**Data set on films with (11-20) faces that contain antimony, with mean nearest-neighbour distance and surface energy**

The values below were calculated, not measured. They cover mean nearest-neighbour distance and surface energy for 10 films with (11-20) faces that contain antimony and were obtained with MACE-MPA-0 in MACE.

| crystal | crystal structure | film | mean nearest-neighbour distance (Å) | surface energy (J/m²) |
|---|---|---|---|---|
| ScNbCo2Sb2(11-20) | R3m | 6.3 Å | 2.514 | 1.49 |
| BaSb2O6(11-20) | P-31m | 10.8 Å | 2.056 | 0.95 |
| AlNi2AuSb2(11-20) | R3m | 6.2 Å | 2.524 | 0.78 |
| AlBSbAs(11-20) | R3m | 7.7 Å | 2.194 | 0.55 |
| SrZn2SbAs(11-20) | P3m1 | 4.3 Å | 2.680 | 0.46 |
| AlInSbAs(11-20) | P3m1 | 6.5 Å | 2.552 | 0.42 |
| SrAl2InSb(11-20) | P3m1 | 9.0 Å | 2.887 | 0.40 |
| Ga2SbAs(11-20) | P3m1 | 8.5 Å | 2.516 | 0.38 |
| GaBSb2(11-20) | R3m | 6.1 Å | 2.274 | 0.25 |
| TiSbO3(11-20) | R3m | 5.6 Å | 1.913 | -0.06 |

The surface energy ranged from -0.06 J/m² for TiSbO3(11-20) to 1.49 J/m² for ScNbCo2Sb2(11-20). The surface energy and the mean nearest-neighbour distance did not follow each other in any clear way here.